Using VASP, the net spin moments per atom were calculated at the v2-sregTM level for 6 crystals that contain oxygen, and the values are summarised in the following table. Structural relaxation had been performed separately, using r2SCAN, before the properties were calculated. Mean atomic masses were computed from the chemical formulae and do not depend on the calculations.

| crystal | structure | mean atomic mass (u) | net moment per atom (μB) |
|---|---|---|---|
| LaMnO3 | R-3c | 48 | 0.800 |
| Sr2TaFeO6 | P4/mmm | 51 | 0.410 |
| VGaO3 | R3c | 34 | 0.400 |
| La2MnGaO6 | R-3 | 50 | 0.400 |
| VO2 | rutile | 28 | 0.333 |
| TiGaO3 | R3c | 33 | 0.200 |

Of the crystals considered, LaMnO3 has the largest net spin moment per atom, at 0.800 μB, whereas TiGaO3, at 0.200 μB, has the smallest. In general, the mean atomic mass tends to be higher where the net spin moment per atom is larger.

This tendency is not without exceptions. LaMnO3 has a larger net spin moment per atom than Sr2TaFeO6 (0.800 μB against 0.410 μB), yet its mean atomic mass is lower (48 u against 51 u). The mean net spin moment per atom is 0.333 μB for the 3 crystals that contain gallium and 0.514 μB for those that do not.